The following table summarizes the minimum direct gaps of 14 crystals that contain zirconium, as calculated with GPAW at the LDA level. The atomic positions and cell parameters had been optimized with r2SCAN before these calculations were performed. The mean atomic mass was obtained from the formula and not from the calculations.

| crystal | mean atomic mass (u) | minimum direct gap (eV) |
|---|---|---|
| ZrSi2GeO8 (C2) | 29.0 | 4.530 |
| ZrTiGe2O6 (Pmm2) | 38.0 | 2.065 |
| ZrO2 (P2_1/c) | 41.1 | 3.595 |
| ZrSnO4 (Cmmm) | 45.7 | 2.065 |
| BaSr2Zr3O9 (P4/mmm) | 48.7 | 3.454 |
| BaSrZr2O6 (Cmmm) | 50.3 | 3.306 |
| ZrHfGe2O6 (Pmm2) | 51.1 | 1.890 |
| Sr3Zr2HfO9 (P4/mmm) | 51.2 | 3.601 |
| ZrHf2TiO8 (P-42m) | 52.0 | 3.357 |
| BaZr2SnO6 (Pmm2) | 53.4 | 2.856 |
| ZrHfSnO6 (P3m1) | 53.8 | 2.959 |
| ZrHfO4 (Pmmn) | 55.6 | 3.994 |
| Sr3ZrHf2O9 (P4/mmm) | 57.0 | 3.683 |
| ZrTi2Pb3O9 (Cmmm) | 63.5 | 2.056 |

The minimum direct gap ranges from 1.890 eV for ZrHfGe2O6 to 4.530 eV for ZrSi2GeO8. The mean atomic mass does not vary in any systematic way with the minimum direct gap for these crystals.